Calculated values of the density of states near the Fermi level and work function are reported here for 8 films with (100) faces. All calculations were carried out in VASP at the r2SCAN level. The crystal structures had been relaxed with PBE before these calculations were made.

```
crystal          crystal structure                    film  DOS within 0.2 eV of the Fermi level (states/eV per atom)  work function (eV)
PdPtSi2(100)                Pmn2_1                   3.6 Å                                                       0.60                 5.1
Zr2Zn(100)                  I4/mmm                   4.9 Å                                                       1.03                 3.4
CuSe2(100)                    Pnnm                   5.1 Å                                                       0.60                 5.3
Ta3B2(100)                       –  9 Å, Ta at the surface                                                       0.48                 4.2
TiW2(100)                     C2/m                  11.8 Å                                                       1.00                 3.7
HfTiSi2Ge2(100)                 C2                   8.8 Å                                                       0.45                 4.1
TiTaMo2Si4(100)                  –  8 Å, Ta at the surface                                                       0.52                 4.5
TaNbN2(100)                   Imm2                   8.9 Å                                                       0.46                 4.4
```

Across these crystals, the density of states near the Fermi level gives no clear indication of the work function. Of all entries, CuSe2(100) has the largest work function, at 5.3 eV, while Zr2Zn(100) has the smallest, at 3.4 eV.